Calculations with PET-OMat-S in UPET were carried out for 10 films with (11-20) faces, and the resulting surface energy and mean nearest-neighbour distance are collected below.

```
crystal,crystal structure,film,surface energy (J/m²),mean nearest-neighbour distance (Å)
CrN(11-20),WC type,6.6 Å,2.5,1.96
Al2PN(11-20),R3m,3.4 Å,0.4,1.94
MgZnO2(11-20),P3m1,9.9 Å,1.1,1.95
MgZnHgTe3(11-20),P3m1,6.7 Å,0.2,2.71
Pb2SeS(11-20),R-3m,4.2 Å,0.2,2.76
Al2AsP(11-20),R3m,15.8 Å,0.8,2.39
Ni(11-20),hcp,3.7 Å,2.4,2.33
TiS(11-20),WC type,4.9 Å,1.4,2.43
Cd3SeS2(11-20),P3m1,6.4 Å,0.3,2.53
ScInSe3(11-20),P6_3/mmc,4.3 Å,0.2,2.62
```

On the whole, the surface energy is lower where the mean nearest-neighbour distance is larger, although the tendency is not strict. One departure from this is found for Ni(11-20) compared with Al2PN(11-20). The mean nearest-neighbour distance is larger for Ni(11-20) (2.33 Å against 1.94 Å), but the surface energy is higher (2.4 J/m² against 0.4 J/m²). At the ends of the range of the mean nearest-neighbour distance stand Pb2SeS(11-20) (2.76 Å) and Al2PN(11-20) (1.94 Å).